### Formation energies: calculated values for crystals of space group P6_3/mmc

For 8 crystals of space group P6_3/mmc, the formation energies were calculated with PBEsol in SIESTA. The results are listed in the table below. Unlike the calculated properties, the mean atomic mass requires nothing beyond the formula.

```
crystal   mean atomic mass (u)  formation energy (eV/atom)
MoC                       54.0                       −0.16
AlInGe                    71.5                        0.16
Pd2Si                     80.3                       −0.58
Hf4Al3C6                  66.7                       −0.70
BaTaS3                    82.9                       −1.77
TiNi3                     56.0                       −0.51
Zr3Zn                     84.8                       −0.12
InAu2                    169.6                       −0.12
```

In this set of crystals, mean atomic mass and formation energy appear to be unrelated. The formation energy ranges from −1.77 eV/atom for BaTaS3 to 0.16 eV/atom for AlInGe.